### Calculated electronic permittivity, c-axis thermal expansion coefficient at 300 K and formation energy of crystals of space group P3m1 that contain nitrogen

We report the electronic permittivity, c-axis thermal expansion coefficient at 300 K and formation energy of 9 crystals of space group P3m1 that contain nitrogen. The values were obtained from PBEsol calculations in VASP 6.6.1.

```
crystal   electronic relative permittivity  c-axis thermal expansion coefficient at 300 K (×10⁻⁶/K)  formation energy (eV/atom)
YGaN2                                  7.0                                                    -4.89                     -0.9405
ScAl2N3                                5.5                                                     2.89                     -1.4839
GaAlN2                                 5.1                                                     3.15                     -1.0659
Al2GaN3                                5.0                                                     3.34                     -1.2013
AlGa2N3                                5.4                                                     3.64                     -0.9185
ScAlInN3                               8.2                                                     9.08                     -1.0070
YScInN3                                9.4                                                     9.86                     -1.2427
ScGaInN3                               9.4                                                    10.75                     -0.6676
YScGaN3                                9.8                                                    11.14                     -1.3048
```

In most cases, the crystals with the larger c-axis thermal expansion coefficient at 300 K also have the higher electronic permittivity. A departure from this pattern appears for Al2GaN3 and YGaN2. The c-axis thermal expansion coefficient at 300 K is larger for Al2GaN3 (3.34 ×10⁻⁶/K) than for YGaN2 (-4.89 ×10⁻⁶/K), yet the electronic permittivity is lower for Al2GaN3 (5.0) than for YGaN2 (7.0). The largest c-axis thermal expansion coefficient at 300 K in the table belongs to YScGaN3, at 11.14 ×10⁻⁶/K, and the smallest c-axis thermal expansion coefficient at 300 K to YGaN2, at -4.89 ×10⁻⁶/K.